Using VASP with HSE06, we calculated the minimum direct gaps of 10 crystals of space group R3m that contain arsenic. Here are the numbers. The geometries come from an earlier relaxation with PBE. We list the mean atomic mass for reference. It is taken from the formula rather than computed.

| crystal | minimum direct gap (eV) | mean atomic mass (u) |
|---|---|---|
| Mg2AsCl | 0.64 | 40 |
| AlInSbAs | 0.60 | 85 |
| Al5As4P | 2.72 | 47 |
| Mg2AsI | 1.41 | 63 |
| Al5AsP4 | 3.11 | 33 |
| Al2SbAs | 1.10 | 63 |
| Al2Ga3SbAs4 | 0.60 | 68 |
| Ga2In2AsP3 | 0.72 | 67 |
| Ga7As2P5 | 1.93 | 57 |
| Al4SbAsP2 | 1.37 | 46 |

The 5 crystals that contain phosphorus have a mean minimum direct gap of 1.97 eV, compared with 0.87 eV for the others. On the whole, the mean atomic mass goes down as the minimum direct gap goes up: where the minimum direct gap is larger, the mean atomic mass is mostly lower. The trend does not hold for Mg2AsI and Mg2AsCl. The minimum direct gap is 1.41 eV for Mg2AsI and 0.64 eV for Mg2AsCl, while the mean atomic mass is 63 u for Mg2AsI, which is higher than the 40 u of Mg2AsCl.